# Densities of crystals that contain aluminium

The table below lists the densities of 13 crystals that contain aluminium, calculated with PBEsol+D3 in GPAW 26.7.0. The mean atomic mass listed was obtained from the formula of each crystal.

| crystal | structure | density (g/cm³) | mean atomic mass (u) |
|---|---|---|---|
| Zr2AlSi | Amm2 | 5.52 | 59 |
| Ti3Al | P-6m2 | 4.43 | 43 |
| AlNi | CsCl type | 6.20 | 43 |
| AlIr | CsCl type | 13.95 | 110 |
| AlCu3 | Cu3Au type | 7.80 | 54 |
| AlNi | P4/mmm | 6.17 | 43 |
| Al2Cu | I4/mmm | 4.25 | 39 |
| AlCu3 | Fm-3m | 7.79 | 54 |
| Al3Cu | Cu3Au type | 4.16 | 36 |
| AlPt | CsCl type | 13.17 | 111 |
| TiAl | CsCl type | 4.07 | 37 |
| Al2Cu | I4/mcm | 4.65 | 39 |
| Al3Cu | P4/mmm | 4.17 | 36 |

The upper end of the density range was 13.95 g/cm³, for AlIr. The lower end was 4.07 g/cm³, for TiAl. As a rule, where the density was higher, the mean atomic mass was higher too. The trend did not hold for AlNi (CsCl type) compared with Zr2AlSi. Although AlNi (CsCl type) had the higher density (6.20 g/cm³ versus 5.52 g/cm³), its mean atomic mass (43 u) was lower than that of Zr2AlSi (59 u). The density ranking was explained by volume. Zr2AlSi had heavier atoms than AlNi (CsCl type) but each occupied more space (17.87 Å³ against 11.47 Å³), and density is mean atomic mass over volume per atom.